**Computed mean nearest-neighbour distance and density for crystals of four elements**

The table lists the mean nearest-neighbour distance and density of 17 crystals of four elements, calculated with PBEsol in VASP 6.6.1.

| crystal | mean nearest-neighbour distance (Å) | density (g/cm³) |
|---|---|---|
| Sc2CrN2O2 (P-6m2) | 2.018 | 4.4 |
| AlGaP2Se8 (C2) | 2.263 | 4.4 |
| TiSn3Se2S6 (Cm) | 2.504 | 4.5 |
| Y2GaBAs4 (Pm) | 2.368 | 5.3 |
| Cd3Pb2SeS4 (Imm2) | 2.632 | 5.5 |
| In3AgSb2Se2 (P-4m2) | 2.698 | 5.7 |
| BaSrNi2O4 (Amm2) | 2.055 | 5.8 |
| Ca2HfSnO6 (Amm2) | 2.093 | 5.9 |
| TaSnTe2S2 (Imm2) | 2.583 | 6.1 |
| GaCuSeS (P4/mmm) | 2.543 | 6.1 |
| Ca2ZrHfTe6 (P2_1/c) | 2.899 | 6.2 |
| Ac2PH2Br (P-3m1) | 2.681 | 7.3 |
| Zr2Hf3Si4N (R3m) | 2.547 | 8.2 |
| Nb2MoCN2 (P3m1) | 2.187 | 8.5 |
| VCo8Si2Ge (Pm) | 2.318 | 8.5 |
| Zr2Nb2WC5 (R-3m) | 2.243 | 8.8 |
| TaNbSiC (R3m) | 2.310 | 9.3 |

Among the crystals listed, Ca2ZrHfTe6 has the largest mean nearest-neighbour distance (2.899 Å) and Sc2CrN2O2 the smallest (2.018 Å). The mean nearest-neighbour distance and the density of these crystals do not appear to be related in any systematic way. Although their mean nearest-neighbour distance is almost equal, at 2.543 Å for GaCuSeS and 2.547 Å for Zr2Hf3Si4N, the two differ markedly in density: 6.1 g/cm³ against 8.2 g/cm³.